**Calculated maximum zone-centre phonon frequency without LO shift, minimum optical phonon frequency and mean nearest-neighbour distance: crystals that contain copper**

The table below collects the maximum zone-centre phonon frequency without LO shift, minimum optical phonon frequency and mean nearest-neighbour distance for 11 crystals that contain copper, computed with SevenNet-0 in SevenNet. Unlike the other columns, the mean atomic mass follows from the formula alone.

```
crystal,structure,"max. phonon at Γ, no LO shift (cm⁻¹)",min. optical phonon at Γ (cm⁻¹),mean atomic mass (u),mean nearest-neighbour distance (Å)
InCuO,Pma2,659.32,-44,64.8,1.966
Mg5CuO6,Cm,546.15,103,23.4,2.029
Zn4CuO5,I-4m2,504.99,72,40.5,1.995
Cu2HgSiTe3S,Cm,468.99,27,96.3,2.431
Gd2CuS4,I4/mmm,438.16,-108,72.3,2.472
ZnCu5O6,P-3m1,427.45,-230,39.9,2.127
Al3Co2CuRu2,P2/m,346.81,90,58.1,2.516
Al4Ni3Cu,P4/mmm,328.39,56,43.4,2.506
MgNiCu,P3m1,314.67,63,48.8,2.552
Co2Cu4PtRu,P4mm,251.33,45,83.5,2.524
NaCoCuS2,P3m1,240.41,73,41.9,2.392
```

Most of the time, the crystal with the higher maximum zone-centre phonon frequency without LO shift is the one with the smaller mean nearest-neighbour distance. Not every pair fits. With 346.81 cm⁻¹, Al3Co2CuRu2 has a higher maximum zone-centre phonon frequency without LO shift than NaCoCuS2 (240.41 cm⁻¹), and still its mean nearest-neighbour distance of 2.516 Å is larger than that of NaCoCuS2, 2.392 Å. On average, the 4 crystals that contain oxygen come to a maximum zone-centre phonon frequency without LO shift of 534.48 cm⁻¹, while the remaining crystals average 341.25 cm⁻¹.

So look at the table of phonon frequencies here. Whenever you see a negative number, read it as an imaginary frequency. That tells us the structure isn't stable in this form.